Calculated lattice parameter a and minimum direct gap for 6 crystals of space group P4/mbm that contain chlorine (PBE, VASP). Do not count the mean atomic mass among the results. You can work it out from the formula.

```
crystal,a (Å),mean atomic mass (u),minimum direct gap (eV)
Tl2HCl,7.524,111,1.6
Rb2HCl,7.823,52,3.4
KSrCl3,7.740,47,4.7
K2HCl,7.465,29,3.8
Na2HCl,6.724,21,3.3
Li2HCl,6.073,13,3.1
```

Now compare mean atomic mass and lattice parameter a. Crystals with a higher mean atomic mass mostly have a larger lattice parameter a as well. This is a tendency, not a strict rule. The trend does not hold for every pair. Compare Tl2HCl with Rb2HCl. The mean atomic mass of Tl2HCl is 111 u, that of Rb2HCl is 52 u. But the lattice parameter a of Tl2HCl is smaller, at 7.524 Å against 7.823 Å.